# Log entry: elastic constant C13, volume per atom and elastic constant C44 of crystals that contain bismuth

Calculated values, MACE-MPA-0 in MACE: elastic constant C13, volume per atom and elastic constant C44 for 15 crystals that contain bismuth, one row per crystal.

```
crystal	structure	C13 (GPa)	volume per atom (Å³)	C44 (GPa)
Cs4VBiCl12	R-3m	2.4	36.087	4
Na2Mn2BiAs	P4mm	19.8	23.305	15
K2TaBiO6	P4/mmm	29.4	14.285	60
ZnSnBi2O6	R3	32.4	14.020	19
In4BiSbP2	R3m	33.2	31.964	13
CaBiAsO6	P312	50.0	13.618	39
NiSnBi2O6	R3	51.1	13.520	50
NaBiO3	R3c	59.1	13.812	48
LiTiSnBiO6	R3	60.6	12.378	47
Sr2VBiO6	P4/mmm	64.5	14.530	43
LiBiO3	R-3c	70.4	12.494	56
TiBiO3	R3m	74.3	13.120	45
AlAu2BiO4	P-3m1	92.0	14.628	23
LiTi2BiO6	P4/mmm	117.0	11.784	61
RbRu2BiO6	P4/mmm	136.4	12.790	60
```

As a rough rule, a larger volume per atom comes with a lower elastic constant C44 in these crystals. K2TaBiO6 and TiBiO3 do not fit the trend: volume per atom 14.285 Å³ against 13.120 Å³, yet elastic constant C44 60 GPa against 45 GPa, so the elastic constant C44 of K2TaBiO6 is higher.